The following 10 crystals that contain sulfur are shown with volume per atom and formation energy. The calculations used PBEsol and were run in GPAW.

```
crystal	volume per atom (Å³)	formation energy (eV/atom)
Ca4As2S (P3m1)	35.5	-0.999
ZnHg2SeS2 (I-4m2)	24.3	-0.396
GePbSeS (Pmn2_1)	23.9	-0.384
Cd4GeS6 (Cc)	23.0	-0.559
AlGaAg2S4 (P222_1)	21.0	-0.640
Zn3Te2S (I4/mmm)	20.8	-0.242
TiMoS4 (Cmmm)	18.4	-0.889
Cu3SeS2 (P-6m2)	17.4	-0.197
CaCu2S2 (P-3m1)	16.7	-0.996
Mg3ZnSO3 (Amm2)	11.4	-1.939
```

The volume per atom ranges from 11.4 Å³ for Mg3ZnSO3 to 35.5 Å³ for Ca4As2S. The volume per atom and the formation energy show no clear relation here.